Density, formation energy, lattice parameter c and lattice parameter b for a set of crystals of space group Cmmm that contain phosphorus

For 6 crystals of space group Cmmm that contain phosphorus, the density, formation energy, lattice parameter c and lattice parameter b below were computed with PET-MAD-S 1.6 using UPET.

| crystal | density (g/cm³) | formation energy (eV/atom) | c (Å) | b (Å) |
|---|---|---|---|---|
| GaIn3P4 | 5.62 | -0.07 | 3.8411 | 10.809 |
| NbPSe4 | 5.26 | -0.23 | 3.6996 | 8.800 |
| Mo2P3F3 | 3.49 | -0.88 | 4.0689 | 9.280 |
| NbPF | 4.85 | -1.29 | 2.7966 | 9.127 |
| AgPF4 | 3.99 | -1.58 | 3.3040 | 7.447 |
| Y2PF3 | 3.06 | -3.22 | 4.1638 | 8.645 |

Where the lattice parameter b is larger, the formation energy tends to be higher too. Mo2P3F3 goes against this: its lattice parameter b is larger than that of NbPSe4 (9.280 Å against 8.800 Å), yet its formation energy is lower (-0.88 eV/atom against -0.23 eV/atom). At the extremes of lattice parameter b stand GaIn3P4 with 10.809 Å and AgPF4 with 7.447 Å.